Point defects in crystals that contain phosphorus: calculated gap between filled and empty levels and maximum atomic spin moment

Listed below are the calculated gap between filled and empty levels and maximum atomic spin moment of 12 point defects in crystals that contain phosphorus. The calculations were done with LAK in VASP. All structures were taken from an earlier relaxation with PBE.

| crystal | crystal structure | defect | gap between filled and empty levels (eV) | max. spin moment of an atom (μB) |
|---|---|---|---|---|
| Al12SbAs9P2 | Pm | As vacancy (site 1 of 6), cell of 23 atoms | 0.00 | 0.10 |
| Al2Ga3InP6 | P3m1 | P vacancy (site 3 of 6), cell of 35 atoms | 0.00 | 0.16 |
| ZrP2O7 | Pa-3 | Cl-doped, cell of 40 atoms | 1.57 | 0.28 |
| RuAsP | Pmn2_1 | Re-doped, cell of 24 atoms | 0.00 | 0.83 |
| Mg2PCl | P3m1 | Cl vacancy, cell of 35 atoms | 0.81 | 0.06 |
| Al3B2P5 | Imm2 | S-doped, cell of 30 atoms | 0.24 | 0.30 |
| Al2InP3 | P3m1 | P vacancy (next to 3 Al and 1 In), cell of 23 atoms | 0.00 | 0.08 |
| NaLi2PS4 | I-4 | As-doped, cell of 32 atoms | 1.22 | 0.38 |
| Li3PO4 | Pmn2_1 | Si-doped, cell of 32 atoms | 0.13 | 0.22 |
| InTlP2S7 | C2 | 25% Ge | 1.01 | 0.33 |
| Ga2In3As2P3 | R3m | In vacancy (next to 4 P), cell of 29 atoms | 0.00 | 0.33 |
| Al2AsP | P-4m2 | Al-on-As antisite, cell of 32 atoms | 0.51 | 0.19 |

The maximum atomic spin moment does not follow the gap between filled and empty levels in any obvious way here. The mean maximum atomic spin moment is 0.17 μB for the 5 crystals that contain aluminium and 0.35 μB for all other entries.